## Density and mean nearest-neighbour distance of crystals of space group P4/mmm

The values in the table were obtained from SevenNet-0 calculations in SevenNet 0.13.0 and cover the density and mean nearest-neighbour distance of 6 crystals of space group P4/mmm. The mean atomic mass was derived from the formula of each crystal rather than calculated.

\begin{tabular}{lrrr}
\hline
crystal & mean atomic mass (u) & density (g/cm³) & mean nearest-neighbour distance (Å) \\
\hline
GePb3Te4 & 151 & 7.5 & 3.16 \\
TiMoTe4 & 109 & 7.1 & 2.92 \\
Sr2TiNbSe6 & 79 & 4.9 & 2.73 \\
CaZr2PbO6 & 53 & 6.0 & 2.25 \\
Mg6ZnSn & 41 & 3.2 & 3.06 \\
ScAlGa2O6 & 31 & 4.3 & 2.02 \\
\hline
\end{tabular}

Of the crystals in the table, GePb3Te4 had the highest density, at 7.5 g/cm³, and Mg6ZnSn the lowest density, at 3.2 g/cm³. Crystals with a higher density mostly had a higher mean atomic mass as well. CaZr2PbO6 did not follow this tendency. Its density was higher than that of Sr2TiNbSe6 (6.0 g/cm³ against 4.9 g/cm³), yet its mean atomic mass was lower, at 53 u against 79 u. We traced the lower density of Sr2TiNbSe6 to its volume per atom of 26.593 Å³, against 14.616 Å³ for CaZr2PbO6. Its heavier atoms were not enough to offset this.